## Lead-doped crystals and their calculated distance to the site's neighbours and change in volume per atom

Calculated values of distance to the site's neighbours and change in volume per atom are given below for 12 lead-doped crystals. All were obtained with PET-OMat-S using UPET 0.3.1.

```
crystal     crystal structure                                                                defect  mean distance to neighbours (Å)  change in volume (%)
Cd2Sn2Sb3P                 C2                                            Pb-doped, cell of 32 atoms                             2.88                 0.559
Al2InAsP2                P3m1                                            Pb-doped, cell of 24 atoms                             2.66                 1.198
ScAlInN3                 P3m1  Pb-doped, −1.5% biaxial strain in the (0001) plane, cell of 24 atoms                             2.37                 1.466
AlInS3                    R3c                                            Pb-doped, cell of 30 atoms                             2.82                 1.621
ScIn3N4                    Pm                                            Pb-doped, cell of 32 atoms                             2.25                 1.771
Ga2InN3                    Cm                                            Pb-doped, cell of 24 atoms                             2.23                 1.880
ScN                  P6_3/mmc                                            Pb-doped, cell of 32 atoms                             2.34                 2.047
GaPt5P                 P4/mmm                                            Pb-doped, cell of 28 atoms                             2.91                 2.272
Ga2SbP                   P3m1                                            Pb-doped, cell of 36 atoms                             2.83                 2.279
Al                   P6_3/mmc                                            Pb-doped, cell of 36 atoms                             2.99                 3.604
AlGaO3                    R-3                                            Pb-doped, cell of 40 atoms                             2.24                 4.606
Cu3AsS4                Pmn2_1                                            Pb-doped, cell of 32 atoms                             2.83                 4.800
```

- No systematic connection is found between the change in volume per atom and the distance to the site's neighbours of the crystals listed.
- Among the crystals listed, Pb-doped Al has the largest distance to the site's neighbours, at 2.99 Å, and Pb-doped Ga2InN3 the smallest, at 2.23 Å.
- When the 4 crystals that contain nitrogen are taken separately, their mean distance to the site's neighbours is 2.30 Å, against 2.77 Å for all others.